# Computed values of density of states near the Fermi level and work function for films with (11-20) faces

The table below lists the density of states near the Fermi level and work function of 6 films with (11-20) faces, calculated with HSE06 in the unnamed plane-wave code. Prior to these calculations, all structures had been relaxed using r2SCAN.

```
crystal             crystal structure   film  DOS within 0.2 eV of the Fermi level (states/eV per atom)  work function (eV)
Sc3S2(11-20)                     R-3m  3.6 Å                                                       0.91               3.070
Sc2BiP(11-20)                P6_3/mmc  7.6 Å                                                       0.09               4.100
Al3Cu3Ag(11-20)                   R3m  6.9 Å                                                       0.29               4.137
Ti2CoNi2Si4(11-20)               P3m1  3.8 Å                                                       0.42               4.216
Ti3Al2Mo(11-20)                 P-3m1  8.9 Å                                                       0.48               4.729
RuO3(11-20)                    P6_322  9.4 Å                                                       0.29               7.012
```

No clear relation between the density of states near the Fermi level and the work function is apparent in this table. The density of states near the Fermi level ranges from 0.09 states/eV per atom for Sc2BiP(11-20) to 0.91 states/eV per atom for Sc3S2(11-20).